**Point defects in crystals that contain molybdenum compared by outward shift of the neighbours and maximum shift of a host atom**

We calculated the outward shift of the neighbours and maximum shift of a host atom for 9 point defects in crystals that contain molybdenum with r2SCAN+rVV10 in the unnamed code, and the results are listed below.

| crystal | crystal structure | defect | mean outward shift of neighbours (Å) | max. shift of a host atom (Å) |
|---|---|---|---|---|
| Ta2MoTe2Se4 | P3m1 | Ta-on-Mo antisite, cell of 36 atoms | 0.059 | 0.125 |
| W2Mo2Te7Se | Pm | W vacancy (next to 1 Se, 5 Te and 2 W), cell of 23 atoms | 0.040 | 0.485 |
| W2Mo2Se3S5 | P3m1 | W vacancy (next to 6 S), cell of 47 atoms | 0.031 | 0.095 |
| NbMoS4 | P-6m2 | Nb-on-Mo antisite, cell of 24 atoms | 0.029 | 0.032 |
| Mo | bcc | Mo vacancy, cell of 31 atoms | −0.011 | 0.032 |
| W3MoTe4Se4 | Pm | W-on-Te antisite (site 4 of 4), cell of 24 atoms | −0.022 | 0.411 |
| WMoSe2S2 | P3m1 | Mo vacancy (next to 6 Se), cell of 35 atoms | −0.025 | 0.040 |
| W2Mo2TeSe7 | Cm | Mo-on-Se antisite (site 1 of 7), cell of 24 atoms | −0.072 | 0.180 |
| WMo3Te5S3 | Cm | Mo vacancy (site 3 of 3), cell of 23 atoms | −0.142 | 1.931 |

Knowing the outward shift of the neighbours of a crystal here does not tell you much about its maximum shift of a host atom.